**Summary of density, formation energy, mean nearest-neighbour distance and band gap for crystals that contain aluminium**

Calculations with rev-vdW-DF2, carried out in VASP, provide the density, formation energy, mean nearest-neighbour distance and band gap of the 9 crystals that contain aluminium listed below.

```json
[
  {"crystal": "LuAl2BiO6", "structure": "P4/mmm", "density (g/cm³)": 8.603, "formation energy (eV/atom)": -2.81, "mean nearest-neighbour distance (Å)": 2.0113, "band gap (eV)": 2.80},
  {"crystal": "CrAlCl2O2", "structure": "Pmm2", "density (g/cm³)": 3.272, "formation energy (eV/atom)": -2.14, "mean nearest-neighbour distance (Å)": 2.0623, "band gap (eV)": 1.04},
  {"crystal": "AlGa2BN4", "structure": "P-42m", "density (g/cm³)": 4.991, "formation energy (eV/atom)": -0.83, "mean nearest-neighbour distance (Å)": 1.7493, "band gap (eV)": 2.86},
  {"crystal": "Sc3AlC", "structure": "Pm-3m", "density (g/cm³)": 3.193, "formation energy (eV/atom)": -0.65, "mean nearest-neighbour distance (Å)": 2.4301, "band gap (eV)": 0.00},
  {"crystal": "Al4B2As3N3", "structure": "P3m1", "density (g/cm³)": 4.026, "formation energy (eV/atom)": -0.44, "mean nearest-neighbour distance (Å)": 2.0145, "band gap (eV)": 0.00},
  {"crystal": "Ti3NbAl12", "structure": "Im-3m", "density (g/cm³)": 3.711, "formation energy (eV/atom)": -0.35, "mean nearest-neighbour distance (Å)": 2.7937, "band gap (eV)": 0.00},
  {"crystal": "AlB5P6", "structure": "Pm", "density (g/cm³)": 2.826, "formation energy (eV/atom)": -0.31, "mean nearest-neighbour distance (Å)": 1.9949, "band gap (eV)": 0.46},
  {"crystal": "AlSb2AsTe5", "structure": "P3m1", "density (g/cm³)": 6.141, "formation energy (eV/atom)": -0.09, "mean nearest-neighbour distance (Å)": 2.9699, "band gap (eV)": 0.00},
  {"crystal": "MgAl2H8", "structure": "P-3m1", "density (g/cm³)": 1.046, "formation energy (eV/atom)": -0.07, "mean nearest-neighbour distance (Å)": 1.6421, "band gap (eV)": 4.46}
]
```

In general, crystals with a larger mean nearest-neighbour distance have a smaller band gap, although the relation is not strict. One exception is LuAl2BiO6, compared with AlB5P6. Although the mean nearest-neighbour distance of LuAl2BiO6 is larger (2.0113 Å against 1.9949 Å), its band gap (2.80 eV) is larger than that of AlB5P6 (0.46 eV). The mean nearest-neighbour distance is nearly the same for LuAl2BiO6 and AlB5P6 (2.0113 Å and 1.9949 Å), but their band gaps differ clearly, at 2.80 eV and 0.46 eV.